**A comparison of crystals that contain platinum by minimum direct gap and mean nearest-neighbour distance**

The table below lists the minimum direct gap and mean nearest-neighbour distance of 10 crystals that contain platinum, all of which I calculated with rSCAN in VASP 6.6.1.

```
crystal,minimum direct gap (eV),mean nearest-neighbour distance (Å)
K2PtCl6 (P4/mnc),2.04,2.5470
PtS (P4_2/mmc),0.71,2.3206
YPtSb (half-Heusler),0.45,2.8514
PtP2 (Pa-3),1.72,2.2514
TiPtGe (half-Heusler),1.94,2.5758
HgPt3O6 (Cmmm),0.34,2.0403
HfPtSi (half-Heusler),2.47,2.6250
HfPtGe (half-Heusler),1.58,2.6537
ZnPt3O6 (Cmmm),0.50,2.0139
K2PtBr6 (P4/mnc),1.58,2.6966
```

I found the largest minimum direct gap for HfPtSi, at 2.47 eV, while the smallest belongs to HgPt3O6, at 0.34 eV. I could not find any clear relation between the minimum direct gap and the mean nearest-neighbour distance in this table.